Listed: density, volume per atom and formation energy of 9 crystals that contain palladium, computed with vdW-DF-C09 in SIESTA.

| crystal | structure | density (g/cm³) | volume per atom (Å³) | formation energy (eV/atom) |
|---|---|---|---|---|
| La2Al4Ag3Pd3 | Amm2 | 7.5 | 19.0 | -0.588 |
| LaPd5 | P6/mmm | 10.4 | 17.9 | -0.551 |
| Pd3Sn | Cu3Au type | 11.4 | 15.9 | -0.506 |
| PdPtGe | Pm | 13.6 | 15.3 | -0.446 |
| PdSi | P2_13 | 7.8 | 14.3 | -0.427 |
| In3Pd8Bi | P-6m2 | 11.4 | 17.0 | -0.390 |
| Pd3Pt2IrGe3 | Pm | 13.6 | 15.2 | -0.349 |
| Pd3PtIr2Ge3 | Pm | 13.6 | 15.1 | -0.296 |
| PdIrGe | Pm | 13.7 | 15.0 | -0.200 |

A tendency is seen: as the volume per atom rises, the formation energy mostly falls. Against this trend, the formation energy of In3Pd8Bi (-0.390 eV/atom) is higher than that of PdPtGe (-0.446 eV/atom), even though the volume per atom of In3Pd8Bi (17.0 Å³) is larger than that of PdPtGe (15.3 Å³). La2Al4Ag3Pd3 has the largest volume per atom in the table, at 19.0 Å³. PdSi has the smallest, at 14.3 Å³. The 4 crystals that contain germanium have a mean volume per atom of 15.2 Å³, the others a mean of 16.8 Å³.